For 8 crystals that contain sulfur, I calculated the mean nearest-neighbour distance, band gap and net spin moment per atom with PBEsol in CP2K 2026.2. The results are in the table below.

| crystal | mean nearest-neighbour distance (Å) | band gap (eV) | net moment per atom (μB) |
|---|---|---|---|
| MnS (Cmc2_1) | 2.345 | 1.5 | 0.000 |
| Li2CoSnS4 (I-42m) | 2.315 | 0.3 | 0.000 |
| ZrCrAgS4 (P2/m) | 2.471 | 0.0 | 0.425 |
| HfVS4 (Pc) | 2.335 | 0.0 | 0.167 |
| Cr3Ag3Te3Se2S (Cm) | 2.557 | 0.0 | 0.753 |
| LiVS2 (C2/m) | 2.431 | 0.0 | 0.000 |
| CaTi2S4 (I4_1/amd) | 2.451 | 0.0 | 0.266 |
| MnGe3S4 (Pmmm) | 2.628 | 0.0 | 0.625 |

The largest mean nearest-neighbour distance belongs to MnGe3S4 (2.628 Å), and the smallest mean nearest-neighbour distance to Li2CoSnS4 (2.315 Å). Crystals with a larger net spin moment per atom tend, on the whole, to have a larger mean nearest-neighbour distance as well. This does not hold for HfVS4 and LiVS2. The net spin moment per atom of HfVS4 is larger, at 0.167 μB against 0.000 μB, but its mean nearest-neighbour distance is smaller, at 2.335 Å against 2.431 Å.

It is worth keeping in mind that not all of these crystals are necessarily possible to make. Calculations like these cannot tell, and some exist only on paper.